**Computed density and mean nearest-neighbour distance for crystals of space group P2_1**

For 15 crystals of space group P2_1, the table gives the density and mean nearest-neighbour distance obtained from PBEsol calculations in VASP. The mean atomic mass is not a calculated result but follows from the formula.

| crystal | density (g/cm³) | mean nearest-neighbour distance (Å) | mean atomic mass (u) |
|---|---|---|---|
| AlGaO3 | 3.462 | 1.747 | 29 |
| ZrMoO4 | 6.382 | 2.040 | 42 |
| WMoO6 | 5.584 | 1.786 | 47 |
| ScTaO4 | 7.424 | 2.013 | 48 |
| Al2NiRu | 6.841 | 2.437 | 53 |
| LuNbO4 | 8.097 | 2.010 | 55 |
| Co2As2PCl | 6.438 | 2.267 | 56 |
| InFe2P | 7.894 | 2.273 | 64 |
| LiAgSe | 5.907 | 2.631 | 65 |
| BaSrSn2O4 | 5.948 | 2.211 | 66 |
| MgCd2Se2S | 4.621 | 2.513 | 73 |
| Al2CuPt | 9.345 | 2.527 | 78 |
| Pd2TeSeS2 | 6.495 | 2.336 | 81 |
| WMoGe2 | 11.642 | 2.487 | 106 |
| ZnBeHg2 | 11.121 | 2.430 | 119 |

Crystals with a higher mean atomic mass mostly have a larger mean nearest-neighbour distance as well. An exception is BaSrSn2O4 against Al2NiRu: BaSrSn2O4 has the higher mean atomic mass of the two (66 u against 53 u), yet its mean nearest-neighbour distance of 2.211 Å is smaller than that of Al2NiRu (2.437 Å). The largest mean nearest-neighbour distance in the table belongs to LiAgSe (2.631 Å), the smallest to AlGaO3 (1.747 Å).